Mean nearest-neighbour distance and surface energy across a set of films with (010) faces that contain tungsten

Using MACE 0.3.16 at the MACE-MPA-0 level, we computed the mean nearest-neighbour distance and surface energy of 11 films with (010) faces that contain tungsten. The table collects these results.

| crystal | crystal structure | film | mean nearest-neighbour distance (Å) | surface energy (J/m²) |
|---|---|---|---|---|
| CuWO4(010) | P2/c | 11.0 Å | 1.89 | 0.849 |
| VWSi3Ge(010) | Amm2 | 9.0 Å | 2.53 | 1.618 |
| W2Si3Ge(010) | Amm2 | 4.6 Å | 2.55 | 1.652 |
| WSiGe(010) | Cmcm | 8.1 Å | 2.57 | 1.718 |
| AgW2(010) | Fmmm | 8.9 Å | 2.70 | 1.786 |
| TiAl6W(010) | C2/m | 3.8 Å | 2.63 | 1.866 |
| TiAl5AgW2(010) | Fmm2 | 13.5 Å | 2.62 | 2.049 |
| TaW(010) | Cmmm | 11.5 Å | 2.77 | 2.786 |
| TaWMo2(010) | Cmm2 | 6.8 Å | 2.73 | 2.900 |
| WMo(010) | Cmmm | 13.5 Å | 2.71 | 3.029 |
| W5Mo(010) | Cmmm | 6.7 Å | 2.73 | 3.196 |

Of the crystals in the table, TaW(010) has the largest mean nearest-neighbour distance, 2.77 Å, and CuWO4(010) has the smallest, 1.89 Å. Compare the surface energy with the mean nearest-neighbour distance: where one is higher, the other is usually larger too. Compare TiAl5AgW2(010) with AgW2(010). Although TiAl5AgW2(010) has the higher surface energy of the two (2.049 J/m² against 1.786 J/m²), its mean nearest-neighbour distance of 2.62 Å is smaller than the 2.70 Å of AgW2(010). A second exception is WMo(010) compared with TaW(010): the surface energy of WMo(010) is higher (3.029 J/m² against 2.786 J/m²), yet its mean nearest-neighbour distance is smaller (2.71 Å against 2.77 Å).